**Calculated values of distance to the site's neighbours, gap between filled and empty levels and change in volume per atom: cerium-doped crystals**

The following values of distance to the site's neighbours, gap between filled and empty levels and change in volume per atom for 6 cerium-doped crystals are calculated, not measured. The calculations used r2SCAN as implemented in VASP.

```
crystal  crystal structure                      defect  mean distance to neighbours (Å)  gap between filled and empty levels (eV)  change in volume (%)
Si3N4                Fd-3m  Ce-doped, cell of 28 atoms                            2.192                                       2.0                 8.276
Si5GeN8                 Cc  Ce-doped, cell of 28 atoms                            2.174                                       1.9                 5.107
Al2O3                 R-3c  Ce-doped, cell of 40 atoms                            2.306                                       1.1                 5.097
HfO2              P4_2/nmc  Ce-doped, cell of 24 atoms                            2.254                                       2.4                 2.859
Sn3N4                Fd-3m  Ce-doped, cell of 28 atoms                            2.320                                       0.7                 2.520
Ge3As4               I-43d  Ce-doped, cell of 28 atoms                            2.884                                       0.2                 2.080
```

Of the crystals listed, Ce-doped Ge3As4 has the largest distance to the site's neighbours (2.884 Å) and Ce-doped Si5GeN8 the smallest (2.174 Å). The distance to the site's neighbours and the change in volume per atom tend to move in opposite directions across the table.

Ce-doped Si3N4 does not follow this pattern: its change in volume per atom is larger than that of Ce-doped Si5GeN8 (8.276 % against 5.107 %), yet its distance to the site's neighbours is larger (2.192 Å against 2.174 Å). Among the 3 crystals that contain nitrogen, the distance to the site's neighbours averages 2.229 Å. Among the remaining crystals it averages 2.481 Å.